**Calculated values for point defects in crystals that contain zirconium: defect formation energy and maximum shift of a host atom**

Each of the 8 point defects in crystals that contain zirconium in the table has been treated with PET-MAD-S 1.6+D3(BJ) in UPET 0.3.1, and the defect formation energy and maximum shift of a host atom given there are the results of these calculations.

| crystal | crystal structure | defect | defect formation energy (eV) | max. shift of a host atom (Å) |
|---|---|---|---|---|
| Zr2HfS6 | P-3m1 | Hf-on-Zr antisite, cell of 36 atoms | -0.03 | 0.02 |
| ZrHf3Se2S6 | Cm | S-on-Se antisite (site 2 of 2), cell of 24 atoms | -0.54 | 0.03 |
| ZrHf2Se3S3 | P3m1 | Hf-on-Zr antisite, cell of 36 atoms | 0.01 | 0.03 |
| Zr2SeS3 | P3m1 | Se-on-S antisite (site 3 of 3), cell of 54 atoms | 0.50 | 0.03 |
| Zr2TiSe4S2 | P3m1 | Se vacancy (site 2 of 4), cell of 35 atoms | 3.30 | 0.13 |
| Mg2ZrTiS6 | R3 | Mg-on-Zr antisite, cell of 40 atoms | 3.64 | 0.15 |
| ZrSnSe4 | P-3m1 | Se vacancy (next to 3 Sn), cell of 23 atoms | 1.67 | 0.60 |
| ZrTiPb2O6 | P4mm | Pb vacancy, cell of 29 atoms | 4.68 | 0.73 |

Crystals with a higher defect formation energy tend to have a larger maximum shift of a host atom as well. The tendency is not without exceptions. Thus the Hf-on-Zr antisite in Zr2HfS6 has a higher defect formation energy than the S-on-Se antisite in ZrHf3Se2S6 (-0.03 eV against -0.54 eV), yet its maximum shift of a host atom is smaller: 0.02 Å compared with 0.03 Å. Of the crystals listed, the Pb vacancy in ZrTiPb2O6 has the highest defect formation energy, at 4.68 eV, and the S-on-Se antisite in ZrHf3Se2S6 the lowest, at -0.54 eV.

Each defect is taken as neutral, and its energy is stated for atoms exchanged with the pure elements.